For this table we calculated the mean nearest-neighbour distance and work function of 9 films that contain carbon, using r2SCAN as implemented in VASP.

```
crystal,crystal structure,film,mean nearest-neighbour distance (Å),work function (eV)
Nb2C(100),Pnma,16.3 Å,2.16,3.2
LiMoC2(11-20),R-3m,6.1 Å,1.97,4.6
Zr2TaC2N(001),I4/mmm,20.5 Å,2.21,2.8
MoSiC2(11-20),R3m,7.7 Å,1.88,4.6
V2SiC(11-20),R-3m,5.7 Å,2.09,3.9
Si2GeC(110),I-42d,7.0 Å,1.98,4.7
ZrTiCN(110),P4/mmm,11.2 Å,2.16,3.0
Nb3CN2(001),Immm,18.8 Å,2.15,3.2
YC2(100),I4/mmm,3.6 Å,1.68,3.4
```

As a rule of thumb for this set, the larger the mean nearest-neighbour distance, the smaller the work function, with some exceptions. One exception is Si2GeC(110). Its mean nearest-neighbour distance is larger than that of YC2(100) (1.98 Å against 1.68 Å), yet its work function is larger (4.7 eV against 3.4 eV).

At the upper end of the work function range is Si2GeC(110), with 4.7 eV. At the lower end is Zr2TaC2N(001), with 2.8 eV. The 3 crystals that contain nitrogen have a mean work function of 3.0 eV. The others average 4.1 eV.